### Calculated density of states near the Fermi level and substitution energy of point defects in crystals that contain germanium

I calculated the density of states near the Fermi level and substitution energy of 9 point defects in crystals that contain germanium with PBEsol, running VASP, and set out the values in the table below.

| crystal | crystal structure | defect | DOS within 0.4 eV of the Fermi level (states/eV per atom) | substitution energy (eV) |
|---|---|---|---|---|
| PdPt3Si3Ge | Pm | As-doped, cell of 32 atoms | 0.275 | 1.020 |
| Si6Ge5Sn | P3m1 | B-doped, cell of 36 atoms | 0.079 | 0.750 |
| Ge | R-3 | Si-doped, cell of 32 atoms | 0.146 | 0.175 |
| TiVSiGe | Pm | Ga-doped, −0.8% biaxial strain in the (010) plane, cell of 24 atoms | 0.694 | 0.018 |
| NbGeSb | P4/nmm | As-doped, cell of 24 atoms | 0.277 | −0.147 |
| SiGe2Sn | R3m | Ga-doped, cell of 28 atoms | 0.121 | −0.203 |
| Ti6Ni16Ge7 | Fm-3m | Hf-doped, cell of 29 atoms | 0.694 | −0.470 |
| Si3Ge4C | R3m | Ga-doped, cell of 32 atoms | 0.123 | −0.747 |
| SiGe2C | P3m1 | Al-doped, cell of 32 atoms | 0.146 | −1.131 |

The substitution energy gives little indication of the density of states near the Fermi level here. The two do not appear to be related in any clear way. The defects are neutral, and their energies are for atoms exchanged with the pure elements.